Surface energy, density of states near the Fermi level and work function of films with (100) faces that contain palladium

Each row is one of 12 films with (100) faces that contain palladium. The columns give surface energy, density of states near the Fermi level and work function. Every value was calculated with PBEsol, using VASP.

```json
[
  {"crystal": "CuPd3(100)", "crystal structure": "I4/mmm", "film": "5.7 Å", "surface energy (J/m²)": 1.91, "DOS within 0.2 eV of the Fermi level (states/eV per atom)": 1.41, "work function (eV)": 5.137},
  {"crystal": "AgPd3(100)", "crystal structure": "I4/mmm", "film": "3.9 Å", "surface energy (J/m²)": 1.68, "DOS within 0.2 eV of the Fermi level (states/eV per atom)": 1.46, "work function (eV)": 5.059},
  {"crystal": "NbPd3(100)", "crystal structure": "I4/mmm", "film": "3.9 Å", "surface energy (J/m²)": 2.33, "DOS within 0.2 eV of the Fermi level (states/eV per atom)": 1.17, "work function (eV)": 4.944},
  {"crystal": "Ni5Pd2(100)", "crystal structure": "C2/m", "film": "8.0 Å", "surface energy (J/m²)": 2.50, "DOS within 0.2 eV of the Fermi level (states/eV per atom)": 1.77, "work function (eV)": 4.752},
  {"crystal": "InPd3(100)", "crystal structure": "I4/mmm", "film": "8.2 Å", "surface energy (J/m²)": 1.61, "DOS within 0.2 eV of the Fermi level (states/eV per atom)": 0.57, "work function (eV)": 4.741},
  {"crystal": "NiPdGe2(100)", "crystal structure": "Pmn2_1", "film": "8.8 Å", "surface energy (J/m²)": 1.51, "DOS within 0.2 eV of the Fermi level (states/eV per atom)": 0.49, "work function (eV)": 4.686},
  {"crystal": "PdSn(100)", "crystal structure": "Pnma", "film": "9.1 Å", "surface energy (J/m²)": 1.37, "DOS within 0.2 eV of the Fermi level (states/eV per atom)": 0.42, "work function (eV)": 4.402},
  {"crystal": "PdPtSn8(100)", "crystal structure": "C222", "film": "12.9 Å", "surface energy (J/m²)": 0.91, "DOS within 0.2 eV of the Fermi level (states/eV per atom)": 0.53, "work function (eV)": 4.257},
  {"crystal": "SrPd2Ge2(100)", "crystal structure": "I4/mmm", "film": "8.7 Å", "surface energy (J/m²)": 1.04, "DOS within 0.2 eV of the Fermi level (states/eV per atom)": 0.57, "work function (eV)": 3.869},
  {"crystal": "Hf2Pd(100)", "crystal structure": "I4/mmm", "film": "8.2 Å", "surface energy (J/m²)": 2.29, "DOS within 0.2 eV of the Fermi level (states/eV per atom)": 0.79, "work function (eV)": 3.767},
  {"crystal": "BaPd2As2(100)", "crystal structure": "I4/mmm", "film": "6.7 Å", "surface energy (J/m²)": 0.83, "DOS within 0.2 eV of the Fermi level (states/eV per atom)": 0.54, "work function (eV)": 3.719},
  {"crystal": "Lu2Pd2Pb(100)", "crystal structure": "P4/mbm", "film": "3.8 Å", "surface energy (J/m²)": 1.36, "DOS within 0.2 eV of the Fermi level (states/eV per atom)": 0.65, "work function (eV)": 3.674}
]
```

The trend is positive. A higher surface energy usually comes with a higher density of states near the Fermi level. Compare NiPdGe2(100) with SrPd2Ge2(100). The surface energy of NiPdGe2(100) is higher, at 1.51 J/m² against 1.04 J/m². The density of states near the Fermi level of NiPdGe2(100) is lower, at 0.49 states/eV per atom against 0.57 states/eV per atom. This breaks the trend. One more case is PdSn(100) against BaPd2As2(100). For surface energy, PdSn(100) has 1.37 J/m² and BaPd2As2(100) has 0.83 J/m². For density of states near the Fermi level, PdSn(100) has 0.42 states/eV per atom and BaPd2As2(100) has 0.54 states/eV per atom. PdSn(100) thus combines the higher surface energy with the lower density of states near the Fermi level.